Listed below are 14 films that contain cobalt together with their net spin moment per atom and density of states near the Fermi level, as calculated with LDA (VWN) using FLEUR MaX-R8.1. The structures were taken from an earlier relaxation with PBE.

```json
[
  {"crystal": "Co5Ir2(0001)", "crystal structure": "–", "film": "14 Å, Ir at the surface", "net moment per atom (μB)": 1.202, "DOS within 0.2 eV of the Fermi level (states/eV per atom)": 1.10},
  {"crystal": "Co2Pd(10-10)", "crystal structure": "CdI2 type", "film": "11.4 Å", "net moment per atom (μB)": 1.275, "DOS within 0.2 eV of the Fermi level (states/eV per atom)": 1.14},
  {"crystal": "FeCo(110)", "crystal structure": "CsCl type", "film": "12.1 Å", "net moment per atom (μB)": 2.232, "DOS within 0.2 eV of the Fermi level (states/eV per atom)": 0.75},
  {"crystal": "Co5Pt2(111)", "crystal structure": "–", "film": "14 Å, Pt at the surface", "net moment per atom (μB)": 1.259, "DOS within 0.2 eV of the Fermi level (states/eV per atom)": 1.09},
  {"crystal": "Fe4Co(001)", "crystal structure": "I4/mmm", "film": "21.4 Å", "net moment per atom (μB)": 2.397, "DOS within 0.2 eV of the Fermi level (states/eV per atom)": 0.95},
  {"crystal": "Fe5Co6Ni9(111)", "crystal structure": "–", "film": "10 Å, Co at the surface", "net moment per atom (μB)": 1.494, "DOS within 0.2 eV of the Fermi level (states/eV per atom)": 1.04},
  {"crystal": "Fe2CoRh(001)", "crystal structure": "Cmcm", "film": "8.3 Å", "net moment per atom (μB)": 2.137, "DOS within 0.2 eV of the Fermi level (states/eV per atom)": 0.84},
  {"crystal": "MnFe2CoNi2(001)", "crystal structure": "P2/m", "film": "6.1 Å", "net moment per atom (μB)": 2.015, "DOS within 0.2 eV of the Fermi level (states/eV per atom)": 0.90},
  {"crystal": "Co5Rh2(111)", "crystal structure": "–", "film": "14 Å, Rh at the surface", "net moment per atom (μB)": 1.288, "DOS within 0.2 eV of the Fermi level (states/eV per atom)": 1.35},
  {"crystal": "Co4Rh(10-10)", "crystal structure": "–", "film": "11 Å, Rh at the surface", "net moment per atom (μB)": 1.452, "DOS within 0.2 eV of the Fermi level (states/eV per atom)": 1.10},
  {"crystal": "Co5Ni2(111)", "crystal structure": "–", "film": "14 Å, Ni at the surface", "net moment per atom (μB)": 1.358, "DOS within 0.2 eV of the Fermi level (states/eV per atom)": 1.29},
  {"crystal": "CoPd3(111)", "crystal structure": "Cu3Au type", "film": "6.7 Å", "net moment per atom (μB)": 0.756, "DOS within 0.2 eV of the Fermi level (states/eV per atom)": 1.63},
  {"crystal": "CoRh(11-20)", "crystal structure": "R-3m", "film": "7.9 Å", "net moment per atom (μB)": 1.154, "DOS within 0.2 eV of the Fermi level (states/eV per atom)": 1.60},
  {"crystal": "Fe3Co2(001)", "crystal structure": "–", "film": "9 Å, Co at the surface", "net moment per atom (μB)": 2.192, "DOS within 0.2 eV of the Fermi level (states/eV per atom)": 1.54}
]
```

The largest net spin moment per atom in the table belongs to Fe4Co(001) (2.397 μB), the smallest to CoPd3(111) (0.756 μB). Crystals with a larger net spin moment per atom tend to have a lower density of states near the Fermi level. Fe3Co2(001) and Co5Pt2(111) run against this tendency. Fe3Co2(001) has the larger net spin moment per atom of the two (2.192 μB and 1.259 μB), while its density of states near the Fermi level is higher (1.54 states/eV per atom and 1.09 states/eV per atom). Co5Rh2(111) and Co5Ir2(0001) form a further exception: the larger net spin moment per atom belongs to Co5Rh2(111) (1.288 μB compared with 1.202 μB), yet its density of states near the Fermi level is higher (1.35 states/eV per atom compared with 1.10 states/eV per atom). A mean net spin moment per atom of 2.078 μB is found for the 6 crystals that contain iron, compared with 1.218 μB for the rest. FeCo(110) and Fe3Co2(001) have nearly the same net spin moment per atom, 2.232 μB and 2.192 μB, but clearly different values of density of states near the Fermi level, 0.75 states/eV per atom and 1.54 states/eV per atom.